**Crystals of four elements: computed band gap, density and mean nearest-neighbour distance**

The table summarizes the band gap, density and mean nearest-neighbour distance computed for 10 crystals of four elements, using the LDA method as implemented in CP2K 2026.2. The mean atomic mass column is determined by the formula of each crystal, not by the calculations. Whether all of these crystals can be synthesised is not established by calculations of this kind, and some are known only in theory.

```
crystal	structure	band gap (eV)	mean atomic mass (u)	density (g/cm³)	mean nearest-neighbour distance (Å)
SnPbTeSe	R3m	0.174	133.12	7.7	3.0095
Zn3SiGe2N6	C2/m	1.123	37.79	7.0	1.9925
ScIn2Cu3O6	C2/m	1.093	46.77	5.9	1.8956
GaInCu2Se4	I-4	0.000	78.44	5.8	2.4059
GaInAsP	R3m	0.285	72.61	5.1	2.4114
ZnCd2Br4F2	Immm	1.640	71.98	4.6	2.3227
Ti4Al2CN	P-3m1	0.000	33.93	4.4	2.2438
NaGaTeSe	R3m	0.000	74.82	4.3	2.7224
Ca6SiBiN2	Fm-3m	0.000	50.55	3.9	2.5747
Rb2LaAgCl6	Fm-3m	2.927	63.04	3.5	2.8453
```

The mean nearest-neighbour distances range from 1.8956 Å for ScIn2Cu3O6 to 3.0095 Å for SnPbTeSe. Crystals with a higher mean atomic mass tend to show a larger mean nearest-neighbour distance as well. One counterexample is found in GaInCu2Se4, whose mean atomic mass is higher than that of Rb2LaAgCl6 (78.44 u against 63.04 u) while its mean nearest-neighbour distance is smaller (2.4059 Å against 2.8453 Å).